# Lithium interstitials compared by maximum gap near the Fermi level and maximum shift of a host atom

We calculate the maximum gap near the Fermi level and maximum shift of a host atom of 8 lithium interstitials. We use PBE+D3(BJ) and run the calculations in GPAW. The table below shows the results.

```
crystal    crystal structure                                                                       defect  max. gap near the Fermi level (eV)  max. shift of a host atom (Å)
GaSe                   P-6m2                                            Li interstitial, cell of 33 atoms                               0.779                           0.17
WSe2                P6_3/mmc  Li interstitial, −4.5% biaxial strain in the (0001) plane, cell of 25 atoms                               0.864                           0.94
W3MoSe2S6               P3m1                                            Li interstitial, cell of 37 atoms                               0.454                           0.15
Ga2TeSe                P-6m2                                            Li interstitial, cell of 33 atoms                               0.219                           0.10
Mo2TeSe3                P3m1                                            Li interstitial, cell of 25 atoms                               0.367                           0.10
WS2                 P6_3/mmc                                            Li interstitial, cell of 25 atoms                               0.820                           0.94
Ga7InSe8                P3m1                                            Li interstitial, cell of 49 atoms                               0.614                           0.20
Se                    P3_221                                            Li interstitial, cell of 28 atoms                               0.381                           0.27
```

The table shows a trend. The maximum gap near the Fermi level is usually larger in crystals whose maximum shift of a host atom is larger. The Li interstitial in GaSe has a maximum shift of a host atom of 0.17 Å and a maximum gap near the Fermi level of 0.779 eV. The Li interstitial in Se has a larger maximum shift of a host atom, 0.27 Å. Its maximum gap near the Fermi level, 0.381 eV, is nonetheless smaller. This pair goes against the trend. Group the crystals. Those that contain tungsten (3 of them) average 0.68 Å in maximum shift of a host atom. The remaining ones average 0.17 Å.